### Computed minimum optical phonon frequency and longitudinal speed of sound for crystals that contain selenium

The table below lists the minimum optical phonon frequency and longitudinal speed of sound of 9 crystals that contain selenium. All values were calculated with PBEsol in the unnamed code.

| crystal | structure | min. optical phonon at Γ (cm⁻¹) | longitudinal speed of sound (km/s) |
|---|---|---|---|
| AlGaIn2Se6 | R3 | 52 | 4.151 |
| Zn2CdTe2Se | Cm | 42 | 3.694 |
| Sr2Cu2SeSF2 | P4mm | 65 | 4.614 |
| Bi2SeO6 | Ccce | 56 | 4.663 |
| ZnCdHgSe3 | Imm2 | 27 | 3.503 |
| MgAg2SnSe4 | I-42m | 30 | 3.619 |
| Na2H6SeSO10 | P1 | 56 | 4.147 |
| Sn3Se2S | Immm | −56 | 4.095 |
| In2AgBiSe2 | I-4m2 | 20 | 3.150 |

Of the crystals in the table, Sr2Cu2SeSF2 had the highest minimum optical phonon frequency, at 65 cm⁻¹, and Sn3Se2S the lowest, at −56 cm⁻¹. In most cases, a higher longitudinal speed of sound was accompanied by a higher minimum optical phonon frequency. A comparison of Sn3Se2S and ZnCdHgSe3 gave a contrary result: Sn3Se2S had a higher longitudinal speed of sound (4.095 km/s, against 3.503 km/s for ZnCdHgSe3), but its minimum optical phonon frequency was lower (−56 cm⁻¹, against 27 cm⁻¹). A similar longitudinal speed of sound did not imply a similar minimum optical phonon frequency: Na2H6SeSO10 and Sn3Se2S, with 4.147 km/s and 4.095 km/s, had a minimum optical phonon frequency of 56 cm⁻¹ and −56 cm⁻¹ respectively.

As was conventional, the table reported imaginary phonon frequencies as negative values. A structure with such a frequency was not stable in the form in which it was computed. Calculations of this kind did not establish whether all of these crystals could be made, and some of them existed only on paper.